### The elastic constant C12, elastic constant C11, lattice parameter a and longitudinal speed of sound of crystals of the Cu3Au type

Calculations with SevenNet-l3i5 in SevenNet 0.13.0 give the elastic constant C12, elastic constant C11, lattice parameter a and longitudinal speed of sound of 8 crystals of the Cu3Au type, collected in the table.

```
crystal  C12 (GPa)  C11 (GPa)   a (Å)  longitudinal speed of sound (km/s)
Mn3Pd       272.95        362  3.6237                                 6.4
TaIr3       270.31        466  3.9280                                 4.8
MnPt3       179.98        293  3.9341                                 4.3
Pd3Ru       169.22        247  3.9147                                 4.8
MnNi3       153.61        235  3.5610                                 5.7
FePd3       152.10        255  3.8979                                 5.2
TiPd3       140.06        232  3.9293                                 5.0
Al3Co       101.39        181  3.7856                                 6.6
```

The longitudinal speed of sound spans from 4.3 km/s for MnPt3 to 6.6 km/s for Al3Co. Crystals with a larger lattice parameter a tend to have a lower longitudinal speed of sound. Al3Co departs from this trend: its lattice parameter a of 3.7856 Å exceeds the 3.5610 Å of MnNi3, yet its longitudinal speed of sound of 6.6 km/s is higher than the 5.7 km/s of MnNi3.